We ran LDA calculations in FLEUR MaX-R8.1 for 9 crystals that contain barium, and the table gives their minimum direct gaps. The crystal structures had been relaxed with PBEsol before these calculations. Unlike the other columns, the mean atomic mass comes from the formula and was not calculated.

```
crystal	structure	mean atomic mass (u)	minimum direct gap (eV)
BaMg2Bi2	P-3m1	120.8	0.5
BaZrSeO2	P4/mmm	67.9	1.9
Ba2SnO4	I4/mmm	65.3	3.1
BaCdCl2F2	R-3m	59.8	3.1
Ba2ZrGeO6	Fm-3m	53.5	3.9
BaGeO3	R-3m	51.6	2.1
BaTiO3	P4mm	46.6	2.2
BaHfAl2O6	R32	46.6	3.2
BaTiAl2O6	P4/mmm	33.5	0.9
```

For these crystals, the minimum direct gap and the mean atomic mass show no evident connection. No crystal here exceeds the minimum direct gap of Ba2ZrGeO6, which is 3.9 eV, and none falls below that of BaMg2Bi2, which is 0.5 eV.